We calculated the lattice parameter a and density for 9 crystals of space group Pm-3n, using SevenNet-0 in SevenNet 0.13.0, and collected the results in the table that follows. The mean atomic mass isn't a result of the calculations. It follows directly from the formula.

\begin{tabular}{lrrr}
\hline
crystal & a (Å) & mean atomic mass (u) & density (g/cm³) \\
\hline
Nb3Bi & 5.40 & 121.92 & 10.3 \\
Nb3In & 5.34 & 98.38 & 8.6 \\
Ru3As & 4.84 & 94.53 & 11.1 \\
ZnPt3O4 & 5.81 & 89.33 & 12.1 \\
Nb3Ga & 5.20 & 87.11 & 8.2 \\
Nb3Al & 5.21 & 76.43 & 7.2 \\
Ti3Sb & 5.22 & 66.34 & 6.2 \\
Cr3Rh & 4.64 & 64.72 & 8.6 \\
V3Rh & 4.78 & 63.93 & 7.8 \\
\hline
\end{tabular}

There is a tendency here: where the lattice parameter a is larger, the mean atomic mass is usually higher too. An exception is Ti3Sb: its lattice parameter a is larger than that of Ru3As (5.22 Å against 4.84 Å), yet its mean atomic mass is lower (66.34 u against 94.53 u).